Here we give the electron affinity, ionisation energy and band gap for 8 films with (0001) faces. These are calculated values, obtained with HSEsol in VASP. The atomic positions and cell shapes had already been relaxed with r2SCAN, not with the method used for these calculations.

| crystal | crystal structure | film | electron affinity (eV) | ionisation energy (eV) | band gap (eV) |
|---|---|---|---|---|---|
| GeO2(0001) | P3_221 | 11.4 Å | 4.215 | 9.716 | 5.50 |
| C(0001) | P6_3/mmc | 4.1 Å, H-capped | 0.857 | 4.734 | 3.88 |
| Y2O3(0001) | P-3m1 | 5.8 Å | 2.138 | 7.471 | 5.33 |
| ScInO3(0001) | R-3 | 14.3 Å | 2.813 | 7.228 | 4.41 |
| Na3Bi(0001) | P6_3/mmc | 4.8 Å | 2.442 | 3.057 | 0.62 |
| Sn3N4(0001) | P6_3/m | 8.6 Å | 5.543 | 6.495 | 0.95 |
| Te(0001) | P3_121 | 6.0 Å | 5.566 | 6.096 | 0.53 |
| Ge(0001) | P6_3/mmc | 13.4 Å, H-capped | 3.763 | 4.673 | 0.91 |

On the whole, the higher the ionisation energy, the larger the band gap. The rule does not hold for every pair. Although Te(0001) has the higher ionisation energy (6.096 eV, compared with 4.673 eV for Ge(0001)), its band gap of 0.53 eV is smaller than the 0.91 eV of Ge(0001). At the two ends of the band gap range stand GeO2(0001), at the top with 5.50 eV, and Te(0001), at the bottom with 0.53 eV.